# Calculated densities of states near the Fermi level of crystals that contain titanium

We computed the densities of states near the Fermi level of 16 crystals that contain titanium with vdW-DF2 in SIESTA. The values are listed below. All structures were taken from an earlier relaxation with PBEsol. No calculation is needed for the mean atomic mass, which follows from the formula.

```
crystal,structure,mean atomic mass (u),DOS within 0.2 eV of the Fermi level (states/eV per atom)
Sr2TiNbO6,I4/m,41.20,0.220
TiTa2Si6,C222,64.25,0.239
ZrHfTi2Si4,Pm,59.72,0.285
TiWSi4,F222,57.34,0.328
TiSn2N2O,I4/mmm,54.88,0.342
Ti2MnCrO6,R3,29.87,0.343
TiGe2,Fddd,64.38,0.360
Ti2MnFeO6,R3,30.25,0.362
TiSiGe,C2/c,49.53,0.366
Hf2TiN3,Immm,74.48,0.384
ZrTiN2,P4/mmm,41.78,0.429
Ti2TaNb2N5,C2/m,53.25,0.437
Hf2TiN2O,I4/mmm,74.81,0.485
TiW3N4,P3m1,81.93,0.490
TiMoSi2,Pmn2_1,50.00,0.497
Zr2TiN2O,I4/mmm,45.72,0.521
```

The density of states near the Fermi level is highest for Zr2TiN2O (0.521 states/eV per atom) and lowest for Sr2TiNbO6 (0.220 states/eV per atom). For these crystals, the density of states near the Fermi level and the mean atomic mass appear to vary independently of each other. TiW3N4 and TiMoSi2 have nearly the same density of states near the Fermi level (0.490 states/eV per atom and 0.497 states/eV per atom), but their mean atomic mass differs clearly: 81.93 u for TiW3N4 and 50.00 u for TiMoSi2. The mean density of states near the Fermi level is 0.441 states/eV per atom for the 7 crystals that contain nitrogen and 0.333 states/eV per atom for all other entries.